Computed surface energy and minimum direct gap for films that contain gallium

Using Quantum ESPRESSO 7.5 at the PBE level, we calculated the surface energy and minimum direct gap of 16 films that contain gallium. The table summarizes the results.

```
crystal              crystal structure    film  surface energy (J/m²)  minimum direct gap (eV)
YAlGaN3(100)                      P2_1   5.1 Å                  1.504                      1.5
GaIn4Sb3As2(11-20)                 R3m   6.8 Å                  0.352                      0.6
Ga4InSb5(11-20)                    R3m   6.7 Å                  0.423                      0.6
Al5GaAs4P2(010)                     Cm  12.0 Å                  0.796                      1.5
Ga5SbP4(100)                      Imm2   8.0 Å                  0.614                      1.2
Al3Ga2As5(100)                   I-4m2   4.1 Å                  0.527                      1.8
ScGaO3(11-20)                      R-3   5.2 Å                  1.218                      2.9
Ga2In3Sb2As3(11-20)                R3m   4.4 Å                  0.312                      1.5
GaP(10-10)                    wurtzite  13.4 Å                  0.641                      1.5
Cs2GaAgF6(110)                   Fm-3m   6.4 Å                  0.272                      2.8
Sc5GaN6(100)                      C2/m  20.3 Å                  1.068                      0.2
GaCuAsCl(010)                       Cc  11.8 Å                  0.169                      0.8
GaInSbAs(11-20)                   P3m1   6.6 Å                  0.396                      1.1
AlGaIn2N4(010)                      Cm   8.4 Å                  1.425                      0.8
GaInS3(010)                         Cm   3.8 Å                  0.271                      2.4
Al2GaP3(010)                        Cc  11.7 Å                  0.811                      1.7
```

Knowing the surface energy of a crystal in this table says little about its minimum direct gap.